### Computed densities of states near the Fermi level of crystals of space group P-6m2 that contain selenium

The table lists densities of states near the Fermi level for 19 crystals of space group P-6m2 that contain selenium, calculated at the LDA level with SIESTA. The geometries were relaxed with PBE+D3(BJ) prior to these calculations. The formula alone fixes the mean atomic mass, so this column is not a computed result.

| crystal | DOS within 0.2 eV of the Fermi level (states/eV per atom) | mean atomic mass (u) |
|---|---|---|
| GaAuTeSe | 0.381 | 118.32 |
| ZrTeSe | 0.424 | 99.27 |
| TaWSe4 | 0.440 | 113.45 |
| TaMoSe4 | 0.445 | 98.80 |
| VAsSe4 | 0.462 | 73.62 |
| VPSe4 | 0.473 | 66.30 |
| NbMoSe4 | 0.474 | 84.12 |
| VSbSe4 | 0.502 | 81.43 |
| NbSnSe2S2 | 0.509 | 72.28 |
| ReMoSe2S2 | 0.526 | 84.04 |
| PtMoSe4 | 0.535 | 101.15 |
| VBiSe4 | 0.618 | 95.97 |
| TiTaSe4 | 0.624 | 90.78 |
| TaReSe4 | 0.766 | 113.84 |
| TaBiSe4 | 0.773 | 117.64 |
| NbReSe4 | 0.783 | 99.17 |
| TaWTe2Se2 | 0.827 | 129.66 |
| ScNbSe4 | 1.043 | 75.62 |
| TaNbTe2Se2 | 1.061 | 114.50 |

- The densities of states near the Fermi level span 0.381 states/eV per atom (GaAuTeSe) to 1.061 states/eV per atom (TaNbTe2Se2).
- Knowing the density of states near the Fermi level of a crystal here says little about its mean atomic mass.
- In VPSe4 0.473 states/eV per atom, VAsSe4 0.462 states/eV per atom, VSbSe4 0.502 states/eV per atom, VBiSe4 0.618 states/eV per atom, one element moves down its group, and the density of states near the Fermi level rises at some steps and falls at others.